The distance to the site's neighbours and change in volume per atom of point defects in crystals that contain silicon

This table covers 17 point defects in crystals that contain silicon. Their distance to the site's neighbours and change in volume per atom were obtained from calculations with PBE in GPAW.

| crystal | crystal structure | defect | mean distance to neighbours (Å) | change in volume (%) |
|---|---|---|---|---|
| Si5Ge3Sn2 | R3m | Sb-doped, cell of 30 atoms | 2.74 | 2.30 |
| SiGe7 | P-43m | Al-doped, cell of 32 atoms | 2.49 | 0.55 |
| Si3Ge3C2 | P3m1 | Sn-doped, cell of 32 atoms | 2.49 | 1.62 |
| Si5Ge7 | P3m1 | 3.57% As | 2.50 | 0.31 |
| TaSiC2 | P6_3mc | Fe-doped, cell of 32 atoms | 2.04 | 0.18 |
| Si | C2/m | P-doped, cell of 32 atoms | 2.40 | -0.42 |
| Si6SnC | P-42m | 4.17% In | 2.59 | 1.56 |
| Si5Ge | Imm2 | Ga-doped, cell of 30 atoms | 2.43 | 0.19 |
| TiSi | Pnma | 12.5% Ge | 2.62 | 1.04 |
| SiGe2Sn3 | P3m1 | N-doped, cell of 24 atoms | 2.27 | -3.91 |
| SiGe2Sn | P-4m2 | 12.5% Ga | 2.52 | 0.51 |
| SiGe2 | C2/m | Sn-doped, cell of 24 atoms | 2.59 | 1.98 |
| SiSnC2 | P3m1 | In-doped, cell of 36 atoms | 2.18 | 0.03 |
| Si7Ge | Amm2 | Bi-doped, cell of 32 atoms | 2.66 | 1.77 |
| Si3Ge5Sn2 | Imm2 | 4% P | 2.42 | 0.24 |
| Si4GeC3 | P-43m | 6.25% Al | 2.15 | 0.56 |
| Si3Ge3SnC | Cm | In-doped, cell of 32 atoms | 2.28 | -0.16 |

On the whole, the change in volume per atom increases with the distance to the site's neighbours, though the trend admits exceptions. One departure from the trend concerns Ga-doped Si5Ge and Si4GeC3 with 6.25% Al. The distance to the site's neighbours is 2.43 Å for Ga-doped Si5Ge and 2.15 Å for Si4GeC3 with 6.25% Al, while the change in volume per atom is 0.19 % and 0.56 % respectively, so the change in volume per atom of Ga-doped Si5Ge is smaller.